# On the maximum atomic spin moments of crystals that contain copper

For 14 crystals that contain copper, the maximum atomic spin moments were calculated with AM05 using SIESTA, and the results are gathered in the following table. The calculations start from crystal structures that had already been relaxed with PBE. It should be kept in mind that the mean atomic mass is determined by the formula and is not an outcome of the calculations.

```
crystal              mean atomic mass (u)  max. spin moment of an atom (μB)
Al7Co2Cu3Ru2 (P4mm)                    50                              0.00
NiCu2Se3 (P-6m2)                       70                              0.00
Al2CoCu (P4/mmm)                       44                              0.23
MgCuO3 (R-3)                           27                              0.35
Sr2CuWO6 (I4/m)                        52                              0.45
Al2CoCu (R3m)                          44                              0.97
Co3Cu5 (P-6m2)                         62                              1.65
CoCu (P4/mmm)                          61                              1.70
CoCu2Se3 (P-6m2)                       70                              1.72
CoNiCuRh (C2)                          71                              1.85
MnCuRh2F12 (P-1)                       35                              2.97
FeCu2Se3 (P-6m2)                       70                              3.14
FeCuRh2F12 (P-1)                       35                              4.00
MnCuSb (I-4m2)                         80                              4.00
```

- NiCu2Se3 and CoNiCuRh have nearly the same mean atomic mass, 70 u and 71 u, yet their values of maximum atomic spin moment differ clearly, at 0.00 μB and 1.85 μB.
- For the crystals considered here, knowing the mean atomic mass says little about the maximum atomic spin moment, as no consistent relation between them can be seen.
- The 3 crystals that contain rhodium have a mean maximum atomic spin moment of 2.94 μB, while the remaining ones have a mean of 1.29 μB.

Calculations of this kind cannot show whether all of these crystals can actually be made, and some of them exist only on paper.